### Computed lattice parameter a and band gap of selected crystals of space group R3 that contain oxygen

Listed are 10 crystals of space group R3 that contain oxygen together with their lattice parameter a and band gap. The values were calculated in the unnamed plane-wave code with PBEsol. Unlike the other columns, the mean atomic mass is obtained from the formula alone and not from the calculations.

| crystal | a (Å) | mean atomic mass (u) | band gap (eV) |
|---|---|---|---|
| Li2BiPO6 | 5.06 | 34.98 | 1.55 |
| Y2Ti4O9 | 5.82 | 34.22 | 0.00 |
| Ti3AlO6 | 4.99 | 26.66 | 0.00 |
| MnAlBi2O6 | 5.46 | 59.59 | 0.00 |
| Y2Sc4O9 | 5.96 | 33.44 | 3.67 |
| Al3GaO6 | 4.83 | 24.67 | 4.79 |
| ZnCuGe2O6 | 4.97 | 37.02 | 0.00 |
| Li2BiSbO6 | 5.35 | 44.06 | 1.79 |
| GdGa3O6 | 5.21 | 46.24 | 2.67 |
| Li2BiAsO6 | 5.18 | 39.38 | 1.75 |

No consistent relation between the mean atomic mass and the band gap can be seen in these data. The calculations do not show that every one of these crystals can be produced, and a number of them are purely hypothetical.